Data on antimony-doped crystals that contain silicon: substitution energy, change in volume per atom, density of states near the Fermi level and distance to the site's neighbours

Listed here are 6 antimony-doped crystals that contain silicon with their substitution energy, change in volume per atom, density of states near the Fermi level and distance to the site's neighbours, all calculated with r2SCAN+SOC using the unnamed code.

```
crystal   crystal structure                      defect  substitution energy (eV)  change in volume (%)  DOS within 0.4 eV of the Fermi level (states/eV per atom)  mean distance to neighbours (Å)
FeSi              CsCl type  Sb-doped, cell of 32 atoms                     4.176                   3.2                                                        0.7                            2.449
Ti6SiGe2              P-62m  Sb-doped, cell of 54 atoms                     1.385                   1.2                                                        0.6                            2.689
Nb3Si                 Pm-3n  Sb-doped, cell of 32 atoms                     0.327                   1.5                                                        1.0                            2.938
WSi2                 I4/mmm  Sb-doped, cell of 48 atoms                     7.890                   2.4                                                        0.2                            2.761
Nb5Si3             P6_3/mcm  Sb-doped, cell of 32 atoms                     1.415                   1.7                                                        0.6                            2.890
TiTa2Si2             P4/mbm  Sb-doped, cell of 30 atoms                     2.754                   2.3                                                        0.4                            2.719
```

The changes in volume per atom and substitution energies broadly rise together: crystals with a larger change in volume per atom mostly show a higher substitution energy. Compare Sb-doped FeSi with Sb-doped WSi2: the change in volume per atom is 3.2 % for Sb-doped FeSi and 2.4 % for Sb-doped WSi2, so larger for Sb-doped FeSi, whereas the substitution energy of Sb-doped FeSi, 4.176 eV, is lower than that of Sb-doped WSi2, 7.890 eV. Only neutral defects are included, and their energies are stated relative to the pure elements as the source and sink of atoms.